**Calculated electron affinity, ionisation energy and minimum direct gap, films that contain silver**

This entry records the electron affinity, ionisation energy and minimum direct gap of 12 films that contain silver. The values came from LDA calculations run in SIESTA. The calculations started from structures already relaxed with PBEsol.

```
crystal           crystal structure    film  electron affinity (eV)  ionisation energy (eV)  minimum direct gap (eV)
AgIrTe4(010)                 P2_1/c   6.6 Å                     4.6                    4.81                    0.313
Ag2SnTe3(100)                  Imm2   4.6 Å                     4.2                    4.90                    0.656
AgI(110)                  rock salt  12.7 Å                     4.4                    5.13                    0.745
AgBi2S3Cl(010)               P2_1/m   7.9 Å                     4.4                    5.33                    0.905
BaTiAg2Se4(001)                I222   8.4 Å                     4.5                    5.61                    1.191
RbHfAgTe3(010)               P2_1/m   8.3 Å                     3.6                    4.73                    1.216
Ag2CO3(001)                  P2_1/m   9.8 Å                     5.2                    6.36                    1.276
YAgTe2(100)                 P-42_1m   6.9 Å                     4.1                    5.40                    1.348
Ag2Se(100)               P2_12_12_1   4.5 Å                     4.4                    5.76                    1.398
TaNbAg2O6(11-20)                R-3   8.2 Å                     4.6                    6.29                    1.647
InAgSeS(11-20)                  R3m   3.8 Å                     3.6                    6.24                    2.674
NaAgBrCl(11-20)                 R3m   4.1 Å                     3.2                    5.99                    2.817
```

A larger minimum direct gap tended to go with a higher ionisation energy in this table. One case ran the other way: RbHfAgTe3(010), with the larger minimum direct gap (1.216 eV against 0.745 eV for AgI(110)), had an ionisation energy of 4.73 eV, lower than the 5.13 eV of AgI(110). Another exception was found for NaAgBrCl(11-20) and Ag2CO3(001). NaAgBrCl(11-20) showed a larger minimum direct gap than Ag2CO3(001), 2.817 eV against 1.276 eV, while its ionisation energy was lower, 5.99 eV against 6.36 eV. Ag2CO3(001) came out with the highest ionisation energy (6.36 eV), while RbHfAgTe3(010) had the lowest ionisation energy (4.73 eV).